# Change in volume per atom, substitution energy and distance to the site's neighbours for a set of arsenic-doped crystals

The table below lists the change in volume per atom, substitution energy and distance to the site's neighbours of 16 arsenic-doped crystals, all calculated with MACE-MPA-0 in MACE.

```
crystal   crystal structure                                                                defect  change in volume (%)  substitution energy (eV)  mean distance to neighbours (Å)
YSb               rock salt                                            As-doped, cell of 32 atoms                 -1.10                    -0.583                             3.00
La2O3                 P-3m1                                            As-doped, cell of 30 atoms                  6.95                     4.961                             2.98
ZrSe2                P2_1/c                                            As-doped, cell of 24 atoms                 -0.83                     1.323                             2.80
Zr10Sn7               P-31m                                            As-doped, cell of 34 atoms                 -1.25                    -2.319                             2.70
W3Si5Ge                Imm2                                            As-doped, cell of 27 atoms                  0.86                     1.356                             2.68
WSi2                 P6_222                                            As-doped, cell of 27 atoms                  0.89                     1.513                             2.67
GeSnSeS3               C2/m                                            As-doped, cell of 24 atoms                  1.15                     1.300                             2.67
Si3Ge4Sn               Pmm2                                            As-doped, cell of 32 atoms                  0.05                    -0.148                             2.57
Ge                 P6_3/mmc                                            As-doped, cell of 32 atoms                  0.08                     0.078                             2.53
InPd5P               P4/mmm                                            As-doped, cell of 28 atoms                  1.13                     0.550                             2.50
Si5Ge3                   Pm                                            As-doped, cell of 32 atoms                  0.09                     0.103                             2.48
MgZnSe2                P3m1  As-doped, −0.8% biaxial strain in the (0001) plane, cell of 36 atoms                  0.41                     1.759                             2.46
Ga2Se2S                Imm2                                            As-doped, cell of 45 atoms                  0.06                     1.422                             2.45
Si5Ge2                 Imm2                                            As-doped, cell of 28 atoms                 -0.26                     0.138                             2.44
ZnS                     R3m     As-doped, −1% biaxial strain in the (111) plane, cell of 32 atoms                  0.64                     2.135                             2.37
TaSiC2                 P3m1                                            As-doped, cell of 48 atoms                  2.68                     1.384                             2.26
```

There is a general tendency for the change in volume per atom to be larger where the substitution energy is higher, with some exceptions. This does not hold for As-doped MgZnSe2 and As-doped GeSnSeS3: the substitution energy of As-doped MgZnSe2 is higher (1.759 eV compared with 1.300 eV), but its change in volume per atom is smaller, 0.41 % against 1.15 %. All defects here are neutral, with energies given for atoms exchanged with the pure elements.